We start from 13 crystals that contain barium. For each of them the table gives the volume per atom and shear modulus, calculated at the PET-MAD-S 1.6 level with UPET 0.3.1.

| crystal | structure | volume per atom (Å³) | shear modulus (GPa) |
|---|---|---|---|
| BaI2 | fluorite | 47.6 | 6.5 |
| BaBr2 | fluorite | 38.4 | 10.1 |
| BaW2Se6 | C2/m | 28.8 | 21.4 |
| Ba2Si3Ge | Imm2 | 26.4 | 23.6 |
| BaLaAl2Ge2 | Pmm2 | 25.8 | 38.0 |
| BaCaAg2Si2 | Pmm2 | 25.4 | 20.6 |
| BaSi2 | P4_332 | 25.3 | 32.3 |
| BaSrSi12 | Amm2 | 19.6 | 47.7 |
| BaNaGaF6 | P312 | 16.1 | 21.3 |
| Ba2TaBiO6 | Fm-3m | 15.9 | 61.4 |
| Ba2TiMoO6 | P4/mmm | 13.0 | 104.1 |
| BaSrVGaO6 | F-43m | 11.9 | 107.9 |
| BaB6 | Pm-3m | 11.1 | 112.7 |

Of the crystals in the table, BaB6 has the highest shear modulus, 112.7 GPa, and BaI2 has the lowest, 6.5 GPa. In most cases, the crystal with the higher shear modulus has the smaller volume per atom.

Compare BaLaAl2Ge2 with BaNaGaF6. Although BaLaAl2Ge2 has the higher shear modulus of the two (38.0 GPa against 21.3 GPa), its volume per atom of 25.8 Å³ is larger than the 16.1 Å³ of BaNaGaF6. One more exception: the shear modulus is higher for BaW2Se6 (21.4 GPa) than for BaCaAg2Si2 (20.6 GPa), but the volume per atom of BaW2Se6, 28.8 Å³, is larger than the 25.4 Å³ found for BaCaAg2Si2. Among the crystals that contain oxygen, 3 in number, the shear modulus averages 91.1 GPa. The other crystals average 33.4 GPa.